### Crystals that contain germanium: calculated maximum atomic spin moment and formation energy

The maximum atomic spin moment and formation energy shown in the table for 13 crystals that contain germanium are not measured but computed, using PBE+U as implemented in VASP 6.6.1. The mean atomic mass given in the table is not a result of the calculations but follows directly from the chemical formula.

```
crystal                 max. spin moment of an atom (μB)  formation energy (eV/atom)  mean atomic mass (u)
Gd3Ir6Si2Ge (P6_3/mmc)                              6.90                       -0.85                146.16
EuIn2Ir4Ge4 (I-42m)                                 6.72                       -0.47                131.00
BaGdGe (Pnma)                                       7.11                       -0.53                122.40
GdNiIrGe2 (P4/nmm)                                  6.91                       -0.67                110.68
Eu4Si3GeSn2 (Amm2)                                  6.73                       -0.49                100.21
Ba3MnGe5O14 (P321)                                  4.62                       -2.52                 45.83
RbCoGeO4 (P2_1)                                     3.03                       -1.82                 40.15
Y2CoGe2O8 (P1)                                      2.69                       -2.78                 39.23
SrMnGe3O9 (P-6c2)                                   3.07                       -2.24                 36.03
Mn3NiGe2O8 (Imma)                                   4.62                       -1.98                 35.48
Mn2GeO4 (P2_12_12_1)                                4.63                       -2.11                 35.21
MnNi3GeO7 (P6_3)                                    3.09                       -1.61                 34.64
K2Cr2Ge2O7 (P1)                                     3.70                       -1.98                 33.80
```

- The maximum atomic spin moment ranges from 2.69 μB for Y2CoGe2O8 up to 7.11 μB for BaGdGe, so these two crystals mark the smallest and the largest maximum atomic spin moment in the table.
- If we order the crystals by maximum atomic spin moment, we see that those with a larger maximum atomic spin moment mostly also have a higher formation energy, though not in every case.
- Compare Ba3MnGe5O14 with RbCoGeO4: Ba3MnGe5O14 has the larger maximum atomic spin moment, 4.62 μB against 3.03 μB, while its formation energy of -2.52 eV/atom is lower than the -1.82 eV/atom of RbCoGeO4.
- Mn2GeO4 and MnNi3GeO7 also do not follow the pattern, since Mn2GeO4 has the larger maximum atomic spin moment of the two, 4.63 μB to 3.09 μB, while its formation energy of -2.11 eV/atom is lower than the -1.61 eV/atom of MnNi3GeO7.
- If we separate out the 8 crystals that contain oxygen, their mean maximum atomic spin moment is 3.68 μB, while the others average 6.87 μB.